## Surface energy and work function for a set of films that contain bismuth

The table below lists 6 films that contain bismuth with their surface energy and work function, all calculated with PBE in Quantum ESPRESSO.

| crystal | crystal structure | film | surface energy (J/m²) | work function (eV) |
|---|---|---|---|---|
| ZnBi2O6(001) | P4_2/mnm | 14.9 Å | 1.4 | 6.7 |
| GaInBi2(001) | P4_2/nmc | 14.8 Å | 0.2 | 4.4 |
| InBi(100) | P4/nmm | 19.9 Å | 0.4 | 4.1 |
| LuBi(001) | rock salt | 15.5 Å | 0.5 | 4.0 |
| NbBi(110) | I4_1md | 8.2 Å | 0.7 | 3.8 |
| YRuBi(110) | half-Heusler | 7.1 Å | 0.9 | 3.6 |

The work function is largest for ZnBi2O6(001) (6.7 eV) and smallest for YRuBi(110) (3.6 eV). The surface energy and the work function appear unrelated in this table, at least in any clear way.